I calculated the formation energies of 8 crystals that contain ruthenium with PBEsol in Quantum ESPRESSO, and the results are in the table below. The mean atomic mass needs no calculation of this kind, since it follows from the formula of each crystal.

| crystal | structure | formation energy (eV/atom) | mean atomic mass (u) |
|---|---|---|---|
| Co2NiRuSi8 | Pmmm | -0.493 | 42 |
| CoNi2Ru2Si10 | R3m | -0.437 | 44 |
| Al4CuRu | R-3m | -0.240 | 45 |
| CuRu2 | P-3m1 | 0.204 | 89 |
| RhRu5 | C2/m | 0.086 | 101 |
| Co2PdRu2Si10 | R3m | -0.420 | 47 |
| TiRuO3 | R3c | -2.099 | 39 |
| ZrTiRuN3 | P3m1 | -1.147 | 47 |

Of all the crystals here, CuRu2 has the highest formation energy (0.204 eV/atom), while TiRuO3 has the lowest (-2.099 eV/atom). There is a general tendency for the formation energy and the mean atomic mass to rise together, though not in every case. This does not hold for CoNi2Ru2Si10 and ZrTiRuN3. Although CoNi2Ru2Si10 has a higher formation energy, -0.437 eV/atom against -1.147 eV/atom, its mean atomic mass of 44 u is lower than the 47 u of ZrTiRuN3.